Crystals that contain silicon: mean nearest-neighbour distance and minimum direct gap

The following table gives the mean nearest-neighbour distance and minimum direct gap of 14 crystals that contain silicon. The values are results of PBEsol+U calculations carried out in SIESTA.

| crystal | mean nearest-neighbour distance (Å) | minimum direct gap (eV) |
|---|---|---|
| Si2GeO6 (C222) | 1.636 | 4.567 |
| Si3SnO8 (R3m) | 1.644 | 2.807 |
| SnSiO4 (P2_1/c) | 1.829 | 1.608 |
| SiO2 (rutile) | 1.774 | 5.141 |
| HfSi3O8 (R3m) | 1.647 | 4.869 |
| ZrSi2O6 (C222) | 1.663 | 5.382 |
| TiSi2O6 (C222) | 1.648 | 4.362 |
| ZrSiO4 (P2_1/c) | 1.827 | 2.715 |
| HfSiO4 (P2_1/c) | 1.830 | 3.018 |
| SiGeO4 (Cmmm) | 1.815 | 2.551 |
| SiGeO4 (P2_1/c) | 1.796 | 2.503 |
| TiSi3O8 (R3m) | 1.638 | 4.436 |
| HfSiO4 (Cmmm) | 1.852 | 1.689 |
| TiSiO4 (P2_1/c) | 1.808 | 1.744 |

The mean nearest-neighbour distance and the minimum direct gap broadly run against each other: crystals whose mean nearest-neighbour distance is larger mostly have a smaller minimum direct gap. An exception is SiO2: its mean nearest-neighbour distance is larger than that of Si3SnO8 (1.774 Å against 1.644 Å), yet its minimum direct gap is larger (5.141 eV against 2.807 eV). The mean nearest-neighbour distance hardly separates Si3SnO8 (1.644 Å) from HfSi3O8 (1.647 Å), yet the minimum direct gap does, at 2.807 eV and 4.869 eV.